Summary of gap between filled and empty levels and maximum atomic spin moment for aluminium-doped crystals that contain oxygen

Listed below are 6 aluminium-doped crystals that contain oxygen together with their gap between filled and empty levels and maximum atomic spin moment. These values were obtained from PBE calculations in GPAW 26.7.0. All crystal structures had been relaxed with PBEsol before the present calculations were made.

| crystal | crystal structure | defect | gap between filled and empty levels (eV) | max. spin moment of an atom (μB) |
|---|---|---|---|---|
| Fe2S3O12 | R-3 | Al-doped, cell of 34 atoms | 1.1 | 4.04 |
| SiGe2SnO8 | C2 | Al-doped, cell of 24 atoms | 0.1 | 0.17 |
| Zr2SiGeO8 | P-4m2 | Al-doped, cell of 24 atoms | 0.0 | 0.11 |
| SiGeO4 | C222_1 | Al-doped, cell of 24 atoms | 0.1 | 0.10 |
| TiSiO4 | P2 | Al-doped, cell of 36 atoms | 0.0 | 0.09 |
| HfSiO4 | F-43m | Al-doped, cell of 24 atoms | 0.0 | 0.08 |

The maximum atomic spin moment ranges from 0.08 μB for Al-doped HfSiO4 to 4.04 μB for Al-doped Fe2S3O12. The data indicate that maximum atomic spin moment and gap between filled and empty levels tend to increase together. A larger maximum atomic spin moment is mostly accompanied by a larger gap between filled and empty levels. The tendency is not followed by Al-doped Zr2SiGeO8 and Al-doped SiGeO4. Here Al-doped Zr2SiGeO8 has the larger maximum atomic spin moment, 0.11 μB compared with 0.10 μB, while its gap between filled and empty levels of 0.0 eV is smaller than the value of 0.1 eV for Al-doped SiGeO4.